# Calculated change in volume per atom, density of states near the Fermi level and distance to the site's neighbours for point defects in crystals that contain silver

Here I have collected change in volume per atom, density of states near the Fermi level and distance to the site's neighbours for 8 point defects in crystals that contain silver. All values were calculated with LDA, using the unnamed code.

```
crystal     crystal structure                                                                defect  change in volume (%)  DOS within 0.4 eV of the Fermi level (states/eV per atom)  mean distance to neighbours (Å)
Ti2Ag                  I4/mmm                                            In-doped, cell of 27 atoms                 0.874                                                      0.830                            2.886
CsAg4Se3               P4/mmm                                            Cl-doped, cell of 32 atoms                 0.838                                                      0.309                            2.857
Cu3Ag3Sn2                Pmm2  Cd-doped, −0.75% biaxial strain in the (100) plane, cell of 32 atoms                 0.361                                                      0.259                            2.830
Cd2AgAu               Heusler                                                              12.5% Zn                -0.352                                                      0.250                            2.811
Cu2AgSn                P2_1/m                                                              12.5% Fe                -0.492                                                      0.412                            2.701
Al5Ag                    P2/m                                             B-doped, cell of 36 atoms                -0.705                                                      0.348                            2.785
LiAg7                   Fm-3m                                            Cu-doped, cell of 32 atoms                -1.118                                                      0.285                            2.765
Ni4AgAuSn4                 Pm                                                                25% As                -3.198                                                      0.397                            2.395
```

Of all entries, In-doped Ti2Ag shows the largest change in volume per atom (0.874 %) and Ni4AgAuSn4 with 25% As the smallest (-3.198 %). On the whole, the change in volume per atom rises with the distance to the site's neighbours: where the distance to the site's neighbours is larger, the change in volume per atom is mostly larger too. For B-doped Al5Ag and Cu2AgSn with 12.5% Fe the order is different: B-doped Al5Ag has the larger distance to the site's neighbours (2.785 Å versus 2.701 Å), while its change in volume per atom (-0.705 %) is smaller than that of Cu2AgSn with 12.5% Fe (-0.492 %).